## Table of shear modulus, elastic constant C12, elastic constant C13 and minimum optical phonon frequency for crystals that contain indium

Calculations with MACE-MPA-0 in MACE give the shear modulus, elastic constant C12, elastic constant C13 and minimum optical phonon frequency of the 15 crystals that contain indium shown in the table.

| crystal | structure | shear modulus (GPa) | C12 (GPa) | C13 (GPa) | min. optical phonon at Γ (cm⁻¹) |
|---|---|---|---|---|---|
| AlInCd2O5 | P6_3/mmc | 33.63 | 95.9 | 99.24 | 21 |
| In2Ni3Au | P6/mmm | 39.53 | 89.6 | 59.65 | 16 |
| GaInS3 | R3c | 10.75 | 76.7 | 27.14 | 48 |
| Al3In3P4N2 | P3m1 | 31.10 | 69.5 | 53.68 | 40 |
| GaInAg2O4 | P-6m2 | 37.04 | 67.8 | 70.36 | 21 |
| InNiAuSn | P3m1 | 30.34 | 67.1 | 57.84 | 83 |
| Al3In3As4N2 | P3m1 | 19.41 | 66.1 | 53.02 | 31 |
| InNO4 | P3_121 | 49.65 | 61.6 | 76.72 | 53 |
| In4CoAu | R-3m | 28.02 | 52.6 | 50.30 | 58 |
| Ga4InP5 | I-4 | 40.56 | 50.7 | 57.12 | 91 |
| In2Au2Sn | P-3m1 | 6.85 | 42.6 | 40.34 | 36 |
| In2SbP | P3m1 | 19.59 | 41.3 | 30.24 | 46 |
| In3AgSe2N2 | P-4m2 | 22.14 | 34.3 | 62.55 | 26 |
| AlIn4Sb5 | R3m | 17.90 | 29.4 | 24.02 | 25 |
| CsInS2 | I4/mcm | 11.14 | 9.7 | 3.12 | 28 |

AlInCd2O5 has the highest elastic constant C13 in the table, at 99.24 GPa, and CsInS2 the lowest, at 3.12 GPa. Elastic constant C13 and shear modulus tend to rise together, a higher elastic constant C13 mostly going with a higher shear modulus. The tendency does not hold for AlInCd2O5 and Ga4InP5: the elastic constant C13 of AlInCd2O5 is higher (99.24 GPa against 57.12 GPa), while its shear modulus is lower (33.63 GPa against 40.56 GPa). The comparison of In2Au2Sn with AlIn4Sb5 also runs counter to the tendency. The elastic constant C13 of In2Au2Sn is higher (40.34 GPa against 24.02 GPa), while its shear modulus (6.85 GPa) is lower than that of AlIn4Sb5 (17.90 GPa). The mean elastic constant C13 is 82.11 GPa for the 3 crystals that contain oxygen and 43.25 GPa for the remainder.